This table gives calculated distance to the site's neighbours, substitution energy and change in volume per atom for 8 point defects in crystals that contain nitrogen. The method is LDA, and the program is VASP 6.6.1.

| crystal | crystal structure | defect | mean distance to neighbours (Å) | substitution energy (eV) | change in volume (%) |
|---|---|---|---|---|---|
| Si3Ge3N8 | P-6 | B-doped, cell of 28 atoms | 1.602 | 2.9 | −2.43 |
| YScAl2N4 | P2/m | Si-doped, cell of 32 atoms | 2.047 | 1.9 | −1.07 |
| Ga2PN | P-4m2 | C-doped, cell of 32 atoms | 1.991 | 2.4 | 0.11 |
| HfTi2CN2 | P-3m1 | Mo-doped, cell of 24 atoms | 2.182 | 2.2 | 0.29 |
| HfTaN2 | P-6m2 | C-doped, cell of 36 atoms | 2.204 | 2.0 | 0.31 |
| GaInN2 | P3m1 | C-doped, +0.75% biaxial strain in the (0001) plane, cell of 36 atoms | 2.061 | 3.9 | 0.55 |
| ScAlInN3 | P3m1 | Pb-doped, cell of 24 atoms | 2.364 | 2.8 | 2.43 |
| MgGeN2 | Pna2_1 | In-doped, cell of 32 atoms | 2.179 | 3.8 | 2.65 |

Pb-doped ScAlInN3 has the largest distance to the site's neighbours in the table, 2.364 Å, and B-doped Si3Ge3N8 has the smallest, at 1.602 Å. The change in volume per atom and the distance to the site's neighbours tend to rise together: a larger change in volume per atom usually comes with a larger distance to the site's neighbours. C-doped GaInN2 and Mo-doped HfTi2CN2 go against the tendency. With 0.55 % against 0.29 %, the change in volume per atom of C-doped GaInN2 is larger, while its distance to the site's neighbours, 2.061 Å, is smaller than that of Mo-doped HfTi2CN2, 2.182 Å.

The energies below are for neutral defects, measured against the pure elements as the source and sink of atoms.